We calculate volume per atom and density for 11 crystals that contain niobium with PBEsol, running the unnamed code, and list the results below.

\begin{tabular}{lrrr}
\hline
crystal & structure & volume per atom (Å³) & density (g/cm³) \\
\hline
ZrNb3Al2C2 & P3m1 & 14.903 & 6.24 \\
Sc3NbN4 & Pm-3m & 10.795 & 5.46 \\
HfNb2CN2 & I4/mmm & 11.015 & 10.16 \\
Nb4VC2N3 & P-6m2 & 10.471 & 7.75 \\
BaMg3Nb2Al2O12 & I4mm & 12.509 & 4.26 \\
Zr3Nb2Cr3N8 & Pm & 10.218 & 7.39 \\
Ti4NbRu5 & P4/m & 14.400 & 9.11 \\
NbWO5 & Pmc2\_1 & 17.467 & 4.84 \\
TiNbSe4 & Cmmm & 22.308 & 5.67 \\
NbCu & CsCl type & 14.736 & 8.82 \\
Nb4C3N & Pm-3m & 10.889 & 8.04 \\
\hline
\end{tabular}

The volume per atom is largest for TiNbSe4 (22.308 Å³) and smallest for Zr3Nb2Cr3N8 (10.218 Å³). Comparing the volume per atom with the density across the table reveals no clear pattern. We compute density as mean atomic mass over volume per atom. For a mass in u and a volume in Å³, the factor 1.6605 converts the result to g/cm³. Mean volume per atom: 10.678 Å³ for the 5 crystals that contain nitrogen, 16.054 Å³ for all others. ZrNb3Al2C2 and NbCu have nearly the same volume per atom (14.903 Å³ and 14.736 Å³), but their density differs clearly: 6.24 g/cm³ against 8.82 g/cm³.